## Crystals with the spinel structure that contain oxygen: volume per atom and density

The table below gives the volume per atom and density of 21 crystals with the spinel structure that contain oxygen, calculated with PET-OMat-S in UPET. The column for mean atomic mass needs no calculation, since the formula determines it.

```json
[
  {"crystal": "Mg2SiO4", "volume per atom (Å³)": 9.67, "density (g/cm³)": 3.5, "mean atomic mass (u)": 20.1},
  {"crystal": "Na2MoO4", "volume per atom (Å³)": 13.93, "density (g/cm³)": 3.5, "mean atomic mass (u)": 29.4},
  {"crystal": "LiTi2O4", "volume per atom (Å³)": 10.81, "density (g/cm³)": 3.7, "mean atomic mass (u)": 23.8},
  {"crystal": "Mg2GeO4", "volume per atom (Å³)": 10.38, "density (g/cm³)": 4.2, "mean atomic mass (u)": 26.5},
  {"crystal": "Ti2AlO4", "volume per atom (Å³)": 10.44, "density (g/cm³)": 4.2, "mean atomic mass (u)": 26.7},
  {"crystal": "TiFe2O4", "volume per atom (Å³)": 11.48, "density (g/cm³)": 4.6, "mean atomic mass (u)": 31.9},
  {"crystal": "AlFe2O4", "volume per atom (Å³)": 10.39, "density (g/cm³)": 4.6, "mean atomic mass (u)": 29.0},
  {"crystal": "Fe2SiO4", "volume per atom (Å³)": 10.30, "density (g/cm³)": 4.7, "mean atomic mass (u)": 29.1},
  {"crystal": "Mg2SnO4", "volume per atom (Å³)": 11.64, "density (g/cm³)": 4.7, "mean atomic mass (u)": 33.0},
  {"crystal": "Cr2CoO4", "volume per atom (Å³)": 10.91, "density (g/cm³)": 4.9, "mean atomic mass (u)": 32.4},
  {"crystal": "AlCo2O4", "volume per atom (Å³)": 10.04, "density (g/cm³)": 4.9, "mean atomic mass (u)": 29.8},
  {"crystal": "Co2SiO4", "volume per atom (Å³)": 9.83, "density (g/cm³)": 5.1, "mean atomic mass (u)": 30.0},
  {"crystal": "LiNb2O4", "volume per atom (Å³)": 11.55, "density (g/cm³)": 5.3, "mean atomic mass (u)": 36.7},
  {"crystal": "Cu2SiO4", "volume per atom (Å³)": 9.80, "density (g/cm³)": 5.3, "mean atomic mass (u)": 31.3},
  {"crystal": "MgIn2O4", "volume per atom (Å³)": 13.26, "density (g/cm³)": 5.7, "mean atomic mass (u)": 45.4},
  {"crystal": "ZnGa2O4", "volume per atom (Å³)": 10.83, "density (g/cm³)": 5.9, "mean atomic mass (u)": 38.4},
  {"crystal": "Pd2SiO4", "volume per atom (Å³)": 11.51, "density (g/cm³)": 6.3, "mean atomic mass (u)": 43.6},
  {"crystal": "In2CuO4", "volume per atom (Å³)": 13.24, "density (g/cm³)": 6.4, "mean atomic mass (u)": 51.0},
  {"crystal": "CdCo2O4", "volume per atom (Å³)": 10.74, "density (g/cm³)": 6.5, "mean atomic mass (u)": 42.0},
  {"crystal": "CoRh2O4", "volume per atom (Å³)": 11.32, "density (g/cm³)": 6.9, "mean atomic mass (u)": 47.0},
  {"crystal": "Ag2WO4", "volume per atom (Å³)": 15.41, "density (g/cm³)": 7.1, "mean atomic mass (u)": 66.2}
]
```

The largest volume per atom in the table belongs to Ag2WO4, at 15.41 Å³, and the smallest to Mg2SiO4, at 9.67 Å³. On the whole, the mean atomic mass and the volume per atom rise together: a higher mean atomic mass mostly goes with a larger volume per atom. One exception is CdCo2O4. Its mean atomic mass of 42.0 u is higher than the 29.4 u of Na2MoO4, but its volume per atom, 10.74 Å³, is smaller than that of Na2MoO4, 13.93 Å³. The volume per atom grows steadily as one element is replaced by the next heavier member of its group (Mg2SiO4 9.67 Å³, Mg2GeO4 10.38 Å³, Mg2SnO4 11.64 Å³).